Table of crystals that contain titanium with their density and volume per atom

The following table collects calculated density and volume per atom for 9 crystals that contain titanium. We obtain them with PBE+D3(BJ) in VASP. Unlike the other columns, the mean atomic mass comes from the formula alone, not from the calculations.

| crystal | density (g/cm³) | mean atomic mass (u) | volume per atom (Å³) |
|---|---|---|---|
| Ti4Te3Se3S2 (P3m1) | 5.4 | 72.94 | 22.284 |
| ZrTiTe2Se2 (P2/m) | 6.2 | 92.04 | 24.767 |
| ZrHfTi2O8 (Pmm2) | 6.5 | 41.12 | 10.513 |
| Ti5AlI2 (I4/mmm) | 5.1 | 65.01 | 21.058 |
| TiMo3S8 (Imm2) | 4.7 | 49.35 | 17.383 |
| TiWMo2S8 (Pm) | 5.3 | 56.67 | 17.725 |
| TiTeSe (P6_3mc) | 5.9 | 84.81 | 23.751 |
| TiWSe4 (P-3m1) | 7.4 | 91.27 | 20.419 |
| Ti3MoTe3Se4S (Pm) | 6.2 | 80.86 | 21.617 |

Crystals with a larger volume per atom mostly have a higher mean atomic mass as well. Compare Ti4Te3Se3S2 with TiWSe4: the volume per atom is 22.284 Å³ for Ti4Te3Se3S2 and 20.419 Å³ for TiWSe4, while the mean atomic mass is 72.94 u and 91.27 u. So the crystal with the larger volume per atom here has the lower mean atomic mass.